The electron affinity, ionisation energy and band gap of 6 films that contain arsenic were calculated with the unnamed code at the r2SCAN+D3(BJ) level and are collected in the table. Relaxation of the structures had been done with PBEsol ahead of these runs.

| crystal | crystal structure | film | electron affinity (eV) | ionisation energy (eV) | band gap (eV) |
|---|---|---|---|---|---|
| Ga3In2As5(11-20) | R3m | 6.2 Å | 4.6 | 5.179 | 0.55 |
| AlIn2Sb2As(100) | Imm2 | 6.6 Å | 4.6 | 4.921 | 0.34 |
| AlGaIn2As3P(010) | Cm | 10.3 Å | 4.2 | 5.340 | 1.17 |
| AlGa2In3As3P3(010) | Cm | 18.3 Å | 4.0 | 5.086 | 1.10 |
| Ga2In3As2P3(11-20) | R3m | 8.2 Å | 3.9 | 5.344 | 1.46 |
| AlIn4As3P2(100) | I-4m2 | 4.2 Å | 3.5 | 5.445 | 1.90 |

On the whole, the band gap is smaller where the electron affinity is larger. The tendency does not hold for AlGaIn2As3P(010) against AlGa2In3As3P3(010): the electron affinity is larger for AlGaIn2As3P(010) (4.2 eV against 4.0 eV), whereas its band gap is larger (1.17 eV against 1.10 eV).